### Crystals that contain tantalum compared by Young's modulus and volume per atom

For 14 crystals that contain tantalum, we calculated the Young's modulus and volume per atom with PET-OMat-S, using UPET, and collect the results here.

| crystal | Young's modulus (GPa) | volume per atom (Å³) |
|---|---|---|
| TaNb2V3N6 (Pm) | 543.24 | 9.90 |
| TaNb4N5 (Amm2) | 524.87 | 11.08 |
| TaNbN2 (P-3m1) | 463.12 | 11.02 |
| TaFe2B4 (Immm) | 439.37 | 8.58 |
| TaRe2WP4 (Amm2) | 285.12 | 14.71 |
| TaNbVN3 (P-6) | 360.83 | 10.91 |
| K3TaBi2O9 (P4/mmm) | 190.37 | 14.75 |
| Ta3Nb (Fm-3m) | 76.35 | 18.27 |
| Ta2Nb2V2C5N (Pm) | 274.07 | 11.33 |
| ZrHf2TaSi8 (C222) | 236.29 | 15.94 |
| TaCrMo4N6 (P3m1) | 478.98 | 9.97 |
| TaNbO4 (I4_1md) | 271.74 | 12.19 |
| TaFeRu2 (Heusler) | 233.21 | 14.72 |
| TaNbMo2 (Pmmm) | 162.31 | 16.91 |

Across the table, Young's modulus and volume per atom mostly move in opposite directions, a higher Young's modulus usually meaning a smaller volume per atom. Despite a Young's modulus of 524.87 GPa, higher than the 439.37 GPa of TaFe2B4, TaNb4N5 has a volume per atom of 11.08 Å³, which is larger than the 8.58 Å³ of TaFe2B4.